## Calculated substitution energy and distance to the site's neighbours for point defects in crystals that contain selenium

For 14 point defects in crystals that contain selenium the table gives substitution energy and distance to the site's neighbours. The numbers were calculated with r2SCAN, run in the unnamed plane-wave code.

\begin{tabular}{lrrrr}
\hline
crystal & crystal structure & defect & substitution energy (eV) & mean distance to neighbours (Å) \\
\hline
Cd3SeS2 & P3m1 & Cl-doped, cell of 24 atoms & 0.604 & 2.784 \\
Ti4TeSe3S4 & – & Cl-doped, sheet, cell of 36 atoms & -0.868 & 2.584 \\
Mg3Pb4Se4S3 & R3m & Sb-doped, cell of 42 atoms & 2.506 & 2.992 \\
Sr5TeSe4 & I4/m & S-doped, cell of 40 atoms & -0.109 & 3.110 \\
CuPSe & Pnma & Ni-doped, cell of 24 atoms & 0.192 & 2.255 \\
Bi3SbSe3 & P2\_1/m & Mg-doped, cell of 28 atoms & -1.130 & 2.857 \\
MgSe & wurtzite & Si-doped, cell of 72 atoms & 5.756 & 2.674 \\
ZrSeF2 & P4/mmm & Sb-doped, cell of 32 atoms & 6.777 & 2.204 \\
GaCuHg2Se4 & I-42m & Na-doped, cell of 32 atoms & -1.115 & 2.726 \\
Zn5Be2Se3S4 & R3m & Sb-doped, cell of 42 atoms & 3.059 & 2.477 \\
CdHg2Se2S & Cmc2\_1 & As-doped, cell of 36 atoms & 1.754 & 2.569 \\
BiSbTeSe2 & – & P-doped, sheet, cell of 35 atoms & 1.174 & 3.084 \\
HfCu2Se3 & C2/m & I-doped, cell of 24 atoms & 1.793 & 2.974 \\
ScBiSb2Se6 & – & Cd-doped, sheet, cell of 40 atoms & 3.919 & 3.128 \\
\hline
\end{tabular}

Sb-doped ZrSeF2 has the highest substitution energy in the table, 6.777 eV, while Mg-doped Bi3SbSe3 has the lowest, -1.130 eV. In this table, distance to the site's neighbours and substitution energy show no clear relation. Compare S-doped Sr5TeSe4 and Cd-doped ScBiSb2Se6: the distance to the site's neighbours is almost equal (3.110 Å against 3.128 Å), the substitution energy is not (-0.109 eV against 3.919 eV). We treat the defects as neutral, with energies for atoms exchanged with the pure elements.